## Worked example on crystals that contain rubidium: band gap on the k-point mesh, maximum atomic spin moment and volume per atom

We calculated the band gap on the k-point mesh, maximum atomic spin moment and volume per atom for 11 crystals that contain rubidium with PBE+U in VASP. The results are given in the table. Zero stands for any gap under 0.1 eV.

```
crystal      structure  gap on the k-point mesh (eV)  max. spin moment of an atom (μB)  volume per atom (Å³)
Rb6CoGe2O8         P-1                          1.75                               2.7                 21.19
Rb5KCo2O5           Cm                          1.18                               2.5                 23.06
Rb2Mn2NiO4        C2/c                          1.26                               4.5                 16.99
Rb2VMnF8          P2/c                          0.79                               3.9                 16.33
RbK3V2O6      P6_3/mcm                          1.04                               1.1                 14.64
Rb2Na4Ni2O5   P4_2/mnm                          1.97                               1.6                 16.70
RbVS2O8           C2/m                          1.97                               1.9                 16.24
Rb3CoNi2F9    P6_3/mmc                          3.54                               2.8                 14.88
RbK2Mn3F9     P6_3/mmc                          3.89                               4.7                 16.29
RbCr3P5O19          Cm                          0.00                               2.6                 14.39
RbLi6VO6          R-3m                          2.06                               0.0                  9.91
```

In this set, the band gap on the k-point mesh ranged from 0.00 eV for RbCr3P5O19 to 3.89 eV for RbK2Mn3F9. Knowing the band gap on the k-point mesh of a crystal in this set did not tell us much about its volume per atom. For the 8 entries that contain oxygen, the mean band gap on the k-point mesh came to 1.40 eV, whereas the other entries gave 2.74 eV.